Mean nearest-neighbour distance and Debye temperature of crystals of space group P-3m1

Listed below are 16 crystals of space group P-3m1 together with their mean nearest-neighbour distance and Debye temperature. All values were obtained from PET-OMat-S calculations performed in UPET.

```
crystal    mean nearest-neighbour distance (Å)  elastic Debye temperature (K)
Zn2NiO3                                 2.1432                         491.98
Sc2AlN3                                 2.1730                         858.76
HfTa2N3                                 2.2243                         352.30
Zr2VCN2                                 2.2279                         679.56
Ni7RuSi4                                2.3419                         432.93
Co6Ag                                   2.4611                         397.44
Zr4Al2CN                                2.4650                         500.89
Fe5CoSe6                                2.5403                         216.78
Ti3MoSi2                                2.5831                         453.19
In2Cu9Sn                                2.7207                         260.98
Cr5NiTe6                                2.8030                         223.40
In4Au3Sn2                               2.8993                         140.48
CaMg2Sb2                                2.9524                         273.30
SnPb2S3                                 2.9630                         223.69
SnPb2Se3                                3.0694                         191.04
BaSn2                                   3.1801                         169.47
```

Values of the mean nearest-neighbour distance lie between 2.1432 Å, for Zn2NiO3, and 3.1801 Å, for BaSn2. Crystals with a higher Debye temperature tend to have a smaller mean nearest-neighbour distance, although the relation is not strict. The tendency does not hold for Zr4Al2CN and HfTa2N3. Although the Debye temperature of Zr4Al2CN is higher (500.89 K compared with 352.30 K), its mean nearest-neighbour distance, 2.4650 Å, is larger than that of HfTa2N3, 2.2243 Å.